## Computed mean nearest-neighbour distance, formation energy and density, crystals of space group Pm

Calculations with PBEsol in VASP gave the mean nearest-neighbour distance, formation energy and density shown below for 16 crystals of space group Pm. The column for mean atomic mass follows directly from each formula and involves no calculation of the crystal.

```json
[
  {"crystal": "Na2H2SO", "mean atomic mass (u)": 16.0, "mean nearest-neighbour distance (Å)": 1.550, "formation energy (eV/atom)": -0.9998, "density (g/cm³)": 1.90},
  {"crystal": "Li5In3O4", "mean atomic mass (u)": 36.9, "mean nearest-neighbour distance (Å)": 1.910, "formation energy (eV/atom)": -1.2583, "density (g/cm³)": 4.28},
  {"crystal": "Ga5Tl3C6", "mean atomic mass (u)": 73.8, "mean nearest-neighbour distance (Å)": 2.055, "formation energy (eV/atom)": 1.0304, "density (g/cm³)": 8.02},
  {"crystal": "Zr2HfPb3O9", "mean atomic mass (u)": 75.1, "mean nearest-neighbour distance (Å)": 2.096, "formation energy (eV/atom)": -2.5976, "density (g/cm³)": 8.70},
  {"crystal": "TiCo4Ni3Si4", "mean atomic mass (u)": 47.7, "mean nearest-neighbour distance (Å)": 2.307, "formation energy (eV/atom)": -0.5648, "density (g/cm³)": 7.23},
  {"crystal": "ZrWC", "mean atomic mass (u)": 95.7, "mean nearest-neighbour distance (Å)": 2.363, "formation energy (eV/atom)": 0.0003, "density (g/cm³)": 12.16},
  {"crystal": "Al4CoNi3", "mean atomic mass (u)": 42.9, "mean nearest-neighbour distance (Å)": 2.406, "formation energy (eV/atom)": -0.5431, "density (g/cm³)": 5.98},
  {"crystal": "Si5Ge5Pb2", "mean atomic mass (u)": 76.5, "mean nearest-neighbour distance (Å)": 2.436, "formation energy (eV/atom)": 0.2097, "density (g/cm³)": 5.27},
  {"crystal": "ZnCd2HgSe4", "mean atomic mass (u)": 100.8, "mean nearest-neighbour distance (Å)": 2.546, "formation energy (eV/atom)": -0.4749, "density (g/cm³)": 6.23},
  {"crystal": "ZrTiNi2", "mean atomic mass (u)": 64.1, "mean nearest-neighbour distance (Å)": 2.560, "formation energy (eV/atom)": -0.4066, "density (g/cm³)": 7.20},
  {"crystal": "Ga6Sb5As", "mean atomic mass (u)": 91.8, "mean nearest-neighbour distance (Å)": 2.581, "formation energy (eV/atom)": -0.1385, "density (g/cm³)": 5.54},
  {"crystal": "Cd4Se3S", "mean atomic mass (u)": 89.8, "mean nearest-neighbour distance (Å)": 2.582, "formation energy (eV/atom)": -0.5701, "density (g/cm³)": 5.45},
  {"crystal": "Ta2W2Te6SeS", "mean atomic mass (u)": 133.9, "mean nearest-neighbour distance (Å)": 2.673, "formation energy (eV/atom)": -0.3210, "density (g/cm³)": 9.19},
  {"crystal": "Mg5Zn5Ag2", "mean atomic mass (u)": 55.3, "mean nearest-neighbour distance (Å)": 2.771, "formation energy (eV/atom)": 0.0079, "density (g/cm³)": 5.22},
  {"crystal": "MgGeTe3", "mean atomic mass (u)": 95.9, "mean nearest-neighbour distance (Å)": 2.809, "formation energy (eV/atom)": -0.2578, "density (g/cm³)": 5.53},
  {"crystal": "Hg2BiSbAs2", "mean atomic mass (u)": 147.0, "mean nearest-neighbour distance (Å)": 2.828, "formation energy (eV/atom)": 0.0774, "density (g/cm³)": 9.12}
]
```

- The mean nearest-neighbour distance and the mean atomic mass tend to rise together. Where the mean nearest-neighbour distance is larger, the mean atomic mass is mostly higher.
- The tendency does not hold for Mg5Zn5Ag2 and ZrWC. Although Mg5Zn5Ag2 has the larger mean nearest-neighbour distance, 2.771 Å against 2.363 Å, its mean atomic mass of 55.3 u is lower than the 95.7 u of ZrWC.
- ZrWC and Al4CoNi3 have nearly the same mean nearest-neighbour distance (2.363 Å and 2.406 Å) but clearly different mean atomic masses (95.7 u and 42.9 u).
- The mean nearest-neighbour distance is largest for Hg2BiSbAs2, at 2.828 Å, and smallest for Na2H2SO, at 1.550 Å.